# Calculated band gap, formation energy and volume per atom for crystals of space group R3

All values in the following table come from rSCAN calculations in VASP and give the band gap, formation energy and volume per atom of 8 crystals of space group R3.

| crystal | band gap (eV) | formation energy (eV/atom) | volume per atom (Å³) |
|---|---|---|---|
| Ag6SbPS6 | 1.260 | −0.1887 | 21.958 |
| Ag6BiPS6 | 1.311 | −0.1930 | 21.933 |
| Ag6AsPS6 | 1.391 | −0.1695 | 21.390 |
| Ru4Si3Pb | 0.000 | −0.2327 | 14.604 |
| Ru4Si3Ge | 0.234 | −0.5358 | 13.410 |
| Li2BiSbO6 | 2.173 | −1.6230 | 11.807 |
| LiTaNbAgO6 | 2.427 | −2.4719 | 11.644 |
| LiTa2AgO6 | 2.679 | −2.6040 | 11.534 |

The volume per atom and the formation energy broadly move together here, with a larger volume per atom typically paired with a higher formation energy. One exception to this is Ag6SbPS6, which has a larger volume per atom than Ag6AsPS6 (21.958 Å³ against 21.390 Å³), yet its formation energy of −0.1887 eV/atom is lower than the −0.1695 eV/atom of Ag6AsPS6.

A clean trend appears in the series Ag6AsPS6 −0.1695 eV/atom, Ag6SbPS6 −0.1887 eV/atom, Ag6BiPS6 −0.1930 eV/atom: as one element is exchanged for the next one down its group, the formation energy goes down at each step. The 3 crystals that contain oxygen have a mean formation energy of −2.2330 eV/atom, while the others average −0.2639 eV/atom. Of all the crystals in the table, Ag6AsPS6 has the highest formation energy at −0.1695 eV/atom, while LiTa2AgO6 has the lowest at −2.6040 eV/atom.